Listed here are 16 crystals that contain iridium with their densities of states near the Fermi level. The values were calculated with PBE, using VASP. Unlike the other columns, the mean atomic mass comes from the formula rather than from the calculations.

\begin{tabular}{lrr}
\hline
crystal & mean atomic mass (u) & DOS within 0.2 eV of the Fermi level (states/eV per atom) \\
\hline
PtIr6 (R-3m) & 193 & 1.096 \\
CuIr2 (I4/mcm) & 149 & 1.468 \\
IrRu2 (C2/m) & 131 & 0.875 \\
Ir3Ru7 (P3m1) & 128 & 0.851 \\
Rh5Ir (C2/m) & 118 & 1.312 \\
IrSe2 (rutile) & 117 & 1.149 \\
AlPd2Ir2As (P4mm) & 117 & 0.560 \\
YIr2Si2 (I4/mmm) & 106 & 0.346 \\
NiCuIrRu (Pmm2) & 104 & 1.013 \\
Co2IrRu (C2/m) & 103 & 1.449 \\
CoNiCuIr (Pmm2) & 93 & 1.220 \\
ZrIrP2 (P4/nmm) & 86 & 0.437 \\
Ni2PtIrSi4 (Pm) & 77 & 0.289 \\
Al3Ir (C2/m) & 68 & 0.311 \\
NiIr2Si6 (I4/mmm) & 68 & 0.279 \\
Ni3IrSi4 (R3) & 60 & 0.287 \\
\hline
\end{tabular}

As a rule, though not without exceptions, the crystals whose mean atomic mass is higher also have the higher density of states near the Fermi level. One exception is IrRu2: its mean atomic mass of 131 u is higher than the 103 u of Co2IrRu, but its density of states near the Fermi level, 0.875 states/eV per atom, is lower than that of Co2IrRu, 1.449 states/eV per atom.